Crystals of space group C2/m that contain gallium: formation energy, volume per atom, band gap and density

For 13 crystals of space group C2/m that contain gallium, the formation energy, volume per atom, band gap and density were calculated with PBEsol, using the unnamed plane-wave code, and are listed in the table.

```
crystal       formation energy (eV/atom)  volume per atom (Å³)  band gap (eV)  density (g/cm³)
AlGaHgSe2                          −0.44                 26.52          1.141             5.70
NaMgGa8                            −0.10                 19.32          0.000             5.20
NaZnGa8                            −0.02                 19.21          0.000             5.59
Ga13Fe                              0.02                 16.97          0.000             6.72
Ti6Al5Ga                           −0.43                 15.66          0.000             4.35
LaGaO3                             −2.68                 14.81          2.480             5.76
Ga4Ni3                             −0.31                 14.06          0.000             7.68
YGaO3                              −2.78                 13.39          2.873             5.13
ScGaO3                             −2.78                 11.72          3.458             4.61
YSc8Ga2InN12                       −1.47                 11.33          0.353             5.32
Ga3InN4                            −0.03                 10.35          0.775             7.62
Sc3AlGa2N6                         −1.19                 10.28          0.313             5.19
Li2ScGaO4                          −2.51                  9.45          3.830             4.23
```

Crystals with a higher formation energy tend to have a smaller band gap. For Ga3InN4 and Ti6Al5Ga, the relation is reversed. The formation energy of Ga3InN4 is higher (−0.03 eV/atom against −0.43 eV/atom), but its band gap is larger (0.775 eV against 0.000 eV). AlGaHgSe2 and YSc8Ga2InN12 likewise depart from the pattern. The formation energy is higher for AlGaHgSe2 (−0.44 eV/atom) than for YSc8Ga2InN12 (−1.47 eV/atom), whereas the band gap is larger for AlGaHgSe2 (1.141 eV) than for YSc8Ga2InN12 (0.353 eV). Measured band gaps are usually larger than those calculated with PBEsol.